## Data memo: shear modulus, longitudinal speed of sound, transverse speed of sound and mean nearest-neighbour distance of crystals that contain indium

Scope: 11 crystals that contain indium. Quantities: shear modulus, longitudinal speed of sound, transverse speed of sound and mean nearest-neighbour distance. Method: PBE+D3(BJ), run in CP2K 2026.2.

<table>
<tr><th>crystal</th><th>shear modulus (GPa)</th><th>longitudinal speed of sound (km/s)</th><th>transverse speed of sound (km/s)</th><th>mean nearest-neighbour distance (Å)</th></tr>
<tr><td>InTlTe5 (I-4)</td><td>15</td><td>2.528</td><td>1.5</td><td>2.8902</td></tr>
<tr><td>In3As2N (I-4m2)</td><td>27</td><td>4.197</td><td>2.1</td><td>2.4515</td></tr>
<tr><td>InAlSb2 (I-42d)</td><td>25</td><td>4.035</td><td>2.2</td><td>2.7115</td></tr>
<tr><td>InAs (rock salt)</td><td>29</td><td>3.962</td><td>2.0</td><td>2.8406</td></tr>
<tr><td>AlInSbAs (Pmm2)</td><td>28</td><td>4.323</td><td>2.4</td><td>2.5893</td></tr>
<tr><td>In2Te5 (I4/m)</td><td>16</td><td>2.714</td><td>1.7</td><td>2.8756</td></tr>
<tr><td>Ca2LiIn (Heusler)</td><td>22</td><td>4.420</td><td>2.7</td><td>3.2972</td></tr>
<tr><td>InBSbN (P3m1)</td><td>45</td><td>4.947</td><td>2.7</td><td>1.9026</td></tr>
<tr><td>LiIn2CuTe4 (I-4)</td><td>16</td><td>3.312</td><td>1.7</td><td>2.6562</td></tr>
<tr><td>AlInAsP (Pmm2)</td><td>35</td><td>5.228</td><td>2.9</td><td>2.4526</td></tr>
<tr><td>LiInTe2 (I-42d)</td><td>13</td><td>3.079</td><td>1.6</td><td>2.7204</td></tr>
</table>

Sorting by longitudinal speed of sound shows a tendency: a higher longitudinal speed of sound is usually paired with a higher transverse speed of sound. The tendency does not hold for In3As2N and InAlSb2. Although In3As2N has the higher longitudinal speed of sound, 4.197 km/s against 4.035 km/s, its transverse speed of sound of 2.1 km/s is lower than the 2.2 km/s of InAlSb2. The 4 crystals that contain tellurium have a mean longitudinal speed of sound of 2.908 km/s. The others average 4.445 km/s. The longitudinal speed of sound is highest for AlInAsP, at 5.228 km/s, and lowest for InTlTe5, at 2.528 km/s.